### Lattice parameter b and lattice parameter a across crystals of space group C222 that contain silicon

The table below lists 7 crystals of space group C222 that contain silicon with their lattice parameter b and lattice parameter a, all calculated with PET-OMAD-S+D3(BJ) in UPET.

```
crystal	b (Å)	a (Å)
TiSi2O6	9.38	5.1371
Si2SnO6	9.43	5.2073
WMo2Si6	7.84	4.5257
W2MoSi6	7.84	4.5250
Cr2MoSi6	7.61	4.4127
HfSi2O6	9.79	5.1606
Si2GeO6	9.00	5.1272
```

The lattice parameter a ranges from 4.4127 Å for Cr2MoSi6 up to 5.2073 Å for Si2SnO6. Crystals with a larger lattice parameter b mostly have a larger lattice parameter a as well, although this is a tendency rather than a strict rule. Compare HfSi2O6 with Si2SnO6. Although the lattice parameter b of HfSi2O6 (9.79 Å) is larger than that of Si2SnO6 (9.43 Å), the lattice parameter a of HfSi2O6 (5.1606 Å) is smaller than that of Si2SnO6 (5.2073 Å). The mean lattice parameter a is 4.4878 Å among the 3 crystals that contain molybdenum and 5.1581 Å among the rest.